In the table, calculated values of the effective electron mass and band gap are given for 15 crystals that contain nitrogen. The calculations were performed with VASP 6.6.1 at the LDA level. Prior to these calculations, the structures were relaxed with PBEsol. The mean atomic mass was determined from the formula of each crystal, not from the calculations.

```
crystal     structure  mean atomic mass (u)  electron mass (mₑ)  band gap (eV)
NaNO3            R-3c                 17.00                 2.3           2.91
ScBN2           P-4m2                 20.95                 0.7           0.48
Ti2N2O         Cmc2_1                 27.95                 0.9           2.04
Li2Nb2N3F3         C2                 29.87                 1.4           1.42
Si3GeSeN4O         P1                 30.79                 0.7           3.46
ScGaInN3         P3m1                 45.25                 0.4           1.48
Ge2SnN4        P2_1/m                 45.71                 0.2           1.16
ScInN2          Fd-3m                 46.95                 0.3           1.61
ScInN2         P4/mmm                 46.95                 0.1           0.61
ScInN2           P2/m                 46.95                 0.5           1.48
ScInN2          P-4m2                 46.95                 0.3           1.28
ScInN2             Pm                 46.95                 0.4           1.38
YSc2In2N5          P1                 47.85                 0.5           1.35
YScIn2N4         P2/m                 52.44                 0.3           1.77
Sn3N4            P31c                 58.88                 0.1           0.30
```

A larger effective electron mass is, in most cases, accompanied by a lower mean atomic mass. A departure from this tendency is seen for YSc2In2N5 and Ge2SnN4. Although the effective electron mass of YSc2In2N5 (0.5 mₑ) is larger than that of Ge2SnN4 (0.2 mₑ), its mean atomic mass is higher, at 47.85 u against 45.71 u. A further exception is observed for YScIn2N4 and ScInN2 (P4/mmm): the effective electron mass of YScIn2N4 is larger (0.3 mₑ against 0.1 mₑ), but its mean atomic mass is higher than that of ScInN2 (P4/mmm) (52.44 u against 46.95 u).